Work function and density of states near the Fermi level of films with (101) faces, as calculated

Each row is one of 9 films with (101) faces, and the columns give the work function and density of states near the Fermi level. The numbers are calculated, using r2SCAN as implemented in VASP. Before any of this, the structures had already been relaxed with PBEsol.

| crystal | crystal structure | film | work function (eV) | DOS within 0.2 eV of the Fermi level (states/eV per atom) |
|---|---|---|---|---|
| YB2C2(101) | P4/mbm | 10.2 Å | 3.43 | 0.18 |
| NiRuSi4(101) | – | 13 Å, Si at the surface | 5.14 | 0.30 |
| Al4CuPt(101) | P4/mmm | 13.4 Å | 4.37 | 0.38 |
| La2BiO2(101) | I4/mmm | 3.9 Å | 3.13 | 0.40 |
| SrCo2P2(101) | I4/mmm | 7.1 Å | 4.22 | 0.48 |
| CuO(101) | – | 8 Å, O at the surface | 5.46 | 0.68 |
| FeBi2(101) | I4/mcm | 8.7 Å | 3.97 | 0.72 |
| VSb2(101) | I4/mcm | 8.4 Å | 4.18 | 0.74 |
| Zr2Ni(101) | I4/mcm | 8.0 Å | 3.49 | 1.10 |

The density of states near the Fermi level and the work function seem unrelated for these crystals, at least in any way the table makes clear.